Computed values of formation energies for crystals that contain titanium

Listed in the table are the formation energies of 10 crystals that contain titanium, computed with RPA@r2SCAN using the VASP code. Before these calculations, the structures had been relaxed with another method, r2SCAN. The mean atomic mass, by contrast, is not a result of the calculations. It can be found from the formula.

\begin{tabular}{lrrr}
\hline
crystal & structure & formation energy (eV/atom) & mean atomic mass (u) \\
\hline
Ti2GaN & R3m & -1.189 & 44.9 \\
TiAl3N4 & Pm-3m & -1.370 & 23.1 \\
TiGe & NiAs type & -0.420 & 60.2 \\
TiNiO3 & R-3 & -2.376 & 30.9 \\
TiNbC2 & R-3m & -0.815 & 41.2 \\
TiMoCN & R3m & -0.756 & 42.5 \\
TiAlAu & half-Heusler & -0.423 & 90.6 \\
ScTiN2 & R-3m & -1.915 & 30.2 \\
HfTi5Ge4 & P4/m & -0.655 & 70.8 \\
CaTiO3 & R3c & -3.367 & 27.2 \\
\hline
\end{tabular}

The formation energy is highest for TiGe (-0.420 eV/atom) and lowest for CaTiO3 (-3.367 eV/atom). Crystals with a higher formation energy tend to have a higher mean atomic mass as well, although the trend is not strict. Not every pair follows this pattern. Compare TiAl3N4 and TiNiO3: TiAl3N4 has the higher formation energy, -1.370 eV/atom to -2.376 eV/atom, and still its mean atomic mass, 23.1 u, is lower than the 30.9 u of TiNiO3. Compare TiGe and TiAlAu. Their formation energy is very similar, -0.420 eV/atom against -0.423 eV/atom, while the mean atomic mass is 60.2 u for TiGe and 90.6 u for TiAlAu.